Computed minimum direct gaps for crystals of three elements

The table below collects the minimum direct gaps for 11 crystals of three elements, computed with r2SCAN0 in the unnamed plane-wave code. These calculations start from structures relaxed earlier with another method, namely PBEsol. The mean atomic mass column isn't a calculated result, since it simply follows from the formula.

| crystal | mean atomic mass (u) | minimum direct gap (eV) |
|---|---|---|
| BPO4 (I-4) | 18 | 10.769 |
| Na3VO4 (I-42m) | 23 | 6.794 |
| TiSiO4 (P2_1) | 23 | 7.027 |
| Sc2Zr2O7 (Fd-3m) | 35 | 4.317 |
| ScInN2 (Cm) | 47 | 3.463 |
| CoAgO2 (R-3m) | 50 | 4.857 |
| Ga3In2N5 (R3m) | 51 | 2.168 |
| Hf2TiO6 (Immm) | 56 | 4.306 |
| Ga3In2P5 (R3m) | 59 | 2.573 |
| Lu3Sb5O12 (I-43m) | 66 | 5.138 |
| Li3LaBi2 (P-3m1) | 96 | 1.866 |

Nothing in the table has a minimum direct gap above that of BPO4, 10.769 eV, or below that of Li3LaBi2, 1.866 eV. As a rough rule in this table, a larger minimum direct gap goes along with a lower mean atomic mass, with some exceptions. Not every pair fits. With 5.138 eV, Lu3Sb5O12 has a larger minimum direct gap than ScInN2 (3.463 eV), and still its mean atomic mass of 66 u is higher than that of ScInN2, 47 u.